Point defects in crystals that contain hafnium: defect formation energy and gap between filled and empty levels

The following table contains defect formation energy and gap between filled and empty levels for 10 point defects in crystals that contain hafnium. The values were calculated with GPAW 26.7.0 at the r2SCAN level.

```
crystal,crystal structure,defect,defect formation energy (eV),gap between filled and empty levels (eV)
SrHfCu10,P6/mmm,"Cu vacancy (site 1 of 3), cell of 35 atoms",1.4,0.000
HfPdSn,half-Heusler,"Sn vacancy, cell of 23 atoms",4.3,0.000
HfSn3O8,Pmmm,"O vacancy (site 1 of 4), cell of 23 atoms",4.7,1.253
HfO2,Pca2_1,"O interstitial, cell of 25 atoms",7.7,4.159
Zr2HfTiO8,I-4,"Ti interstitial, cell of 25 atoms",1.6,0.417
Hf3Si3P8,C2,"P vacancy (site 4 of 4), cell of 27 atoms",1.3,0.000
ZrHf2TiO8,I-42m,"Hf vacancy, cell of 23 atoms",16.4,3.567
HfSiS,P4/nmm,"S vacancy, cell of 23 atoms",3.9,0.000
HfTiSe4,Pc,"Ti vacancy, cell of 23 atoms",5.2,0.000
ZrHfO4,Pmn2_1,"Zr vacancy, cell of 23 atoms",17.9,0.638
```

Where the gap between filled and empty levels is larger, the defect formation energy is, as a rule, higher too. This tendency is not followed by the Ti interstitial in Zr2HfTiO8 and the Ti vacancy in HfTiSe4. Although the Ti interstitial in Zr2HfTiO8 has the larger gap between filled and empty levels (0.417 eV against 0.000 eV), its defect formation energy is lower (1.6 eV against 5.2 eV). Averaged over the 5 crystals that contain oxygen, the gap between filled and empty levels is 2.007 eV. For the other crystals the average is 0.000 eV. Only neutral defects are considered, and the energies are stated for exchange of atoms with the pure elements.